Defect formation energy and density of states near the Fermi level for a set of point defects in crystals that contain zirconium

Calculations with PBEsol in Quantum ESPRESSO were carried out for 7 point defects in crystals that contain zirconium, and the resulting defect formation energy and density of states near the Fermi level are collected in the table.

| crystal | crystal structure | defect | defect formation energy (eV) | DOS within 0.4 eV of the Fermi level (states/eV per atom) |
|---|---|---|---|---|
| ZrTa7C8 | I4/mmm | Ta vacancy (site 3 of 3), cell of 31 atoms | 5.25 | 0.256 |
| ZrC | rock salt | Zr interstitial, cell of 33 atoms | 11.12 | 0.259 |
| ZrTiC2 | R-3m | Ti vacancy, cell of 27 atoms | 9.29 | 0.285 |
| Zr3CN | R32 | Zr interstitial, cell of 31 atoms | 5.52 | 0.540 |
| ZrFe2 | cubic Laves | Zr-on-Fe antisite, cell of 24 atoms | 2.42 | 0.992 |
| Zr2Al | P6_3/mmc | Al vacancy, cell of 35 atoms | 1.98 | 1.008 |
| Zr3Ti2Al | R32 | Ti-on-Zr antisite, cell of 24 atoms | -0.06 | 1.210 |

Defect formation energy and density of states near the Fermi level run roughly against each other: the crystals with a higher defect formation energy mostly have a lower density of states near the Fermi level. A counterexample is given by the Ti vacancy in ZrTiC2 and the Ta vacancy in ZrTa7C8. Although the Ti vacancy in ZrTiC2 has the higher defect formation energy (9.29 eV against 5.25 eV), a higher density of states near the Fermi level is obtained for it (0.285 states/eV per atom against 0.256 states/eV per atom). The defect energies refer to neutral defects, with atoms exchanged with the pure elements.